Calculated maximum gap near the Fermi level and maximum shift of a host atom for point defects in crystals that contain oxygen

The table lists maximum gap near the Fermi level and maximum shift of a host atom for 9 point defects in crystals that contain oxygen, calculated with r2SCAN in VASP.

| crystal | crystal structure | defect | max. gap near the Fermi level (eV) | max. shift of a host atom (Å) |
|---|---|---|---|---|
| Ta2O5 | C2/c | O interstitial, cell of 29 atoms | 3.32 | 0.72 |
| SrWO4 | I4_1/a | W vacancy, cell of 23 atoms | 2.01 | 0.55 |
| MgGaInO4 | R3m | H interstitial, cell of 29 atoms | 2.49 | 0.43 |
| ZrHfTiGeO8 | I-4 | Cu interstitial, cell of 25 atoms | 1.37 | 0.37 |
| Al2SiO5 | Pnma | He interstitial, cell of 33 atoms | 6.10 | 0.20 |
| LaGaO3 | R-3c | Ga vacancy, cell of 29 atoms | 4.08 | 0.16 |
| Fe2Se3O9 | P6_3/m | O interstitial, cell of 29 atoms | 1.15 | 0.16 |
| SiGeSn2O8 | C2/m | Ge-on-Sn antisite, cell of 36 atoms | 2.08 | 0.13 |
| ZnAl2O4 | spinel | Zn vacancy, cell of 27 atoms | 4.16 | 0.11 |

The maximum shift of a host atom varies without clear regard to the maximum gap near the Fermi level. The largest maximum shift of a host atom is found for the O interstitial in Ta2O5 and the smallest maximum shift of a host atom for the Zn vacancy in ZnAl2O4, at 0.72 Å and 0.11 Å.